Work function and density of states near the Fermi level for films with (110) faces

I calculated the work function and density of states near the Fermi level for 8 films with (110) faces with PBEsol, using VASP, and list the results below. The crystal structures were relaxed beforehand with PBE.

```
crystal         crystal structure                     film  work function (eV)  DOS within 0.2 eV of the Fermi level (states/eV per atom)
TiNiCu(110)                  I4mm                    8.9 Å                 4.6                                                      0.643
NbAlRu2(110)              Heusler                    6.6 Å                 4.6                                                      0.811
Pt4Ru(110)                 I4/mmm                    7.8 Å                 5.6                                                      1.422
AlRu(110)               CsCl type                    4.2 Å                 4.8                                                      1.555
CoSi2(110)               fluorite                    7.6 Å                 5.0                                                      0.690
PdIr(110)                  P4/mmm                    3.9 Å                 5.4                                                      1.824
Ti2Al5Ni7(110)                  –  14 Å, Ti at the surface                 4.2                                                      0.556
NiCuIrRu(110)                Pmm2                    6.5 Å                 5.2                                                      1.269
```

As a rule, a higher density of states near the Fermi level goes with a larger work function in this table, with some exceptions. AlRu(110) goes against this. Its density of states near the Fermi level is higher than that of NiCuIrRu(110) (1.555 states/eV per atom against 1.269 states/eV per atom), yet its work function is smaller (4.8 eV against 5.2 eV). Pt4Ru(110) has the largest work function in the table, at 5.6 eV, and Ti2Al5Ni7(110) the smallest, at 4.2 eV. I find a mean work function of 4.5 eV for the 3 crystals that contain aluminium and of 5.2 eV for the remainder.